Comparison of maximum atomic spin moment and density of states near the Fermi level across point defects in crystals that contain aluminium

The table below lists the maximum atomic spin moment and density of states near the Fermi level of 9 point defects in crystals that contain aluminium, as calculated with PBEsol in GPAW 26.7.0.

\begin{tabular}{lrrrr}
\hline
crystal & crystal structure & defect & max. spin moment of an atom (μB) & DOS within 0.4 eV of the Fermi level (states/eV per atom) \\
\hline
Al2FeB6 & C2/m & B vacancy (site 1 of 3), cell of 26 atoms & 1.74 & 0.309 \\
Al2Cu & antifluorite & Fe-doped, cell of 24 atoms & 0.89 & 0.370 \\
AlFe2B2 & Cmmm & 25\% C & 1.26 & 0.487 \\
MnAl4Ni3 & P4/mmm & 25\% Ge & 1.97 & 0.493 \\
Al2CoNi & P4/mmm & 25\% Pt & 0.57 & 0.498 \\
MnAlGe & P4/nmm & Al-on-Mn antisite, cell of 24 atoms & 1.97 & 0.512 \\
AlFeCu3Pd3 & P-4m2 & 8.33\% Ga & 3.01 & 0.624 \\
AlFe3H & Pm-3m & 14.3\% Cd & 2.11 & 0.710 \\
MnAl & CsCl type & Cu-doped, cell of 32 atoms & 2.01 & 0.875 \\
\hline
\end{tabular}

Of the crystals listed, Cu-doped MnAl has the highest density of states near the Fermi level (0.875 states/eV per atom), while the B vacancy in Al2FeB6 has the lowest density of states near the Fermi level (0.309 states/eV per atom). A tendency can be seen in the table: where the maximum atomic spin moment is larger, the density of states near the Fermi level is usually higher too. The trend does not hold for the B vacancy in Al2FeB6 and Al2CoNi with 25% Pt: although the B vacancy in Al2FeB6 has the larger maximum atomic spin moment of the two (1.74 μB against 0.57 μB), its density of states near the Fermi level of 0.309 states/eV per atom is lower than the 0.498 states/eV per atom of Al2CoNi with 25% Pt. A further exception is given by AlFeCu3Pd3 with 8.33% Ga and Cu-doped MnAl: AlFeCu3Pd3 with 8.33% Ga has the larger maximum atomic spin moment (3.01 μB against 2.01 μB), yet its density of states near the Fermi level of 0.624 states/eV per atom is lower than the 0.875 states/eV per atom found for Cu-doped MnAl.